Point defects in crystals that contain titanium: calculated density of states near the Fermi level, distance to the site's neighbours and change in volume per atom

Using VASP with PBEsol, we calculated the density of states near the Fermi level, distance to the site's neighbours and change in volume per atom of 8 point defects in crystals that contain titanium, and the results are collected in the table.

```
crystal,crystal structure,defect,DOS within 0.4 eV of the Fermi level (states/eV per atom),mean distance to neighbours (Å),change in volume (%)
Ti3Cu,Cu3Au type,"W-doped, cell of 32 atoms",1.39,2.7475,-0.321
TiTaSi4,P2_1/m,3.12% Bi,0.43,2.7397,2.475
Ti3MoSi4,Pm,12.5% Sn,0.60,2.7251,4.608
Ti3Co3Si2Ge,P-6,"Sb-doped, cell of 27 atoms",0.78,2.6276,2.730
Ti3NbC4,Pmmm,6.25% B,0.25,2.2062,0.624
TiNb7N8,Pmm2,14.3% Ta,0.27,2.1832,0.045
HfTiN2,P4/mmm,"C-doped, cell of 32 atoms",0.39,2.1609,0.386
TiVO4,P-42_1m,"Nb-doped, cell of 24 atoms",0.36,1.9735,2.775
```

Sorting by density of states near the Fermi level shows a tendency: the higher the density of states near the Fermi level, the larger the distance to the site's neighbours, with some departures. For Sb-doped Ti3Co3Si2Ge (density of states near the Fermi level 0.78 states/eV per atom, distance to the site's neighbours 2.6276 Å) and TiTaSi4 with 3.12% Bi (density of states near the Fermi level 0.43 states/eV per atom, distance to the site's neighbours 2.7397 Å), the tendency fails: the higher density of states near the Fermi level belongs to Sb-doped Ti3Co3Si2Ge, yet its distance to the site's neighbours is smaller. Among all entries, W-doped Ti3Cu shows the highest density of states near the Fermi level (1.39 states/eV per atom) and Ti3NbC4 with 6.25% B the lowest (0.25 states/eV per atom).